Computed minimum optical phonon frequency, effective hole mass and lattice parameter a for crystals of space group P3m1 that contain oxygen

The minimum optical phonon frequency, effective hole mass and lattice parameter a reported here for 6 crystals of space group P3m1 that contain oxygen are calculated values. I obtained them with PBE, as implemented in GPAW, and list them in the table.

```
crystal    min. optical phonon at Γ (cm⁻¹)  hole mass (mₑ)  a (Å)
MgZnO2                              129.28            0.82   3.30
LuScO3                              136.73            0.86   3.49
Mg2ZnCdO4                            56.17            1.11   3.36
YAlO3                               127.41            1.38   3.33
LaScO3                              124.09            1.92   3.71
La2YAlO6                           -152.71            3.12   3.73
```

The calculated minimum optical phonon frequency is lowest for La2YAlO6, with -152.71 cm⁻¹, and highest for LuScO3, with 136.73 cm⁻¹. As a rule, though not without exception, a crystal with a higher minimum optical phonon frequency has a smaller effective hole mass here. I find a departure from this tendency in LuScO3 and MgZnO2. The minimum optical phonon frequency is 136.73 cm⁻¹ for LuScO3 and 129.28 cm⁻¹ for MgZnO2, so it is higher for LuScO3, yet the effective hole mass of LuScO3, 0.86 mₑ, is larger than the 0.82 mₑ of MgZnO2.

In the phonon table, I list imaginary frequencies as negative numbers. Any negative entry therefore indicates that the structure is not stable in this form.